Point defects in crystals that contain silicon, with substitution energy, change in volume per atom and distance to the site's neighbours

Listed: substitution energy, change in volume per atom and distance to the site's neighbours of 7 point defects in crystals that contain silicon, computed with HSE06 in the unnamed code.

\begin{tabular}{lrrrrr}
\hline
crystal & crystal structure & defect & substitution energy (eV) & change in volume (\%) & mean distance to neighbours (Å) \\
\hline
CoSi2 & fluorite & Ga-doped, cell of 24 atoms & 1.91 & 3.4 & 2.4907 \\
TiFe4Si3 & P4/mmm & Sn-doped, cell of 32 atoms & 3.21 & 2.7 & 2.4562 \\
SrSiO3 & cubic perovskite & Ba-doped, cell of 40 atoms & 1.45 & 1.4 & 2.6338 \\
Pd2Si & P-62m & As-doped, cell of 27 atoms & 0.64 & 0.9 & 2.6377 \\
MgSiN2 & Pna2\_1 & Mn-doped, cell of 32 atoms & 1.13 & 0.4 & 2.1192 \\
Zr5Si3 & P6\_3/mcm & As-doped, cell of 32 atoms & -0.71 & 0.0 & 2.9389 \\
SrPt2Si & P6\_222 & Ca-doped, cell of 36 atoms & -0.07 & -0.5 & 3.4967 \\
\hline
\end{tabular}

A tendency is seen: as the change in volume per atom rises, the substitution energy mostly rises with it. Against this trend, the substitution energy of Ga-doped CoSi2 (1.91 eV) is lower than that of Sn-doped TiFe4Si3 (3.21 eV), even though the change in volume per atom of Ga-doped CoSi2 (3.4 %) is larger than that of Sn-doped TiFe4Si3 (2.7 %).